**Change in volume per atom and distance to the site's neighbours of point defects in crystals that contain silicon**

We report the change in volume per atom and distance to the site's neighbours of 12 point defects in crystals that contain silicon, calculated at the PET-OMAD-S level with UPET 0.3.1.

\begin{tabular}{lrrrr}
\hline
crystal & crystal structure & defect & change in volume (\%) & mean distance to neighbours (Å) \\
\hline
Ti5W3Si6Ge2 & Pmm2 & 16.7\% As & 1.478 & 2.8384 \\
Pt2SiGe & Pmc2\_1 & 25\% Sb, +1\% biaxial strain in the (001) plane & 3.681 & 2.8043 \\
PdSi & P2\_13 & Ga-doped, cell of 32 atoms & 0.182 & 2.7804 \\
LaIrSi3 & I4mm & 3.7\% Al & 0.456 & 2.6217 \\
Si3Ge4Sn & R3m & 25\% As & 1.529 & 2.4871 \\
NiSi & Pnma & Fe-doped, cell of 32 atoms & -0.114 & 2.4501 \\
TaSiC2 & P3m1 & 6.25\% As & 3.403 & 2.3809 \\
Si & diamond & 1.85\% P & -0.326 & 2.3445 \\
VCoSi & I-4m2 & 12.5\% Ni, −1\% biaxial strain in the (001) plane & 0.072 & 2.3370 \\
SiGe3C4 & Cm & 16.7\% Sb & 1.791 & 2.1027 \\
MoSiC2 & R3m & 25\% Ta & 1.627 & 2.0885 \\
SiGe3O8 & P2/m & 8.33\% Al & -0.182 & 1.8876 \\
\hline
\end{tabular}

No clear trend links the change in volume per atom to the distance to the site's neighbours within this table. The mean change in volume per atom comes to 2.274 % across the 3 crystals that contain carbon, and to 0.753 % across the others. The change in volume per atom ranges from -0.326 % for Si with 1.85% P to 3.681 % for Pt2SiGe with 25% Sb.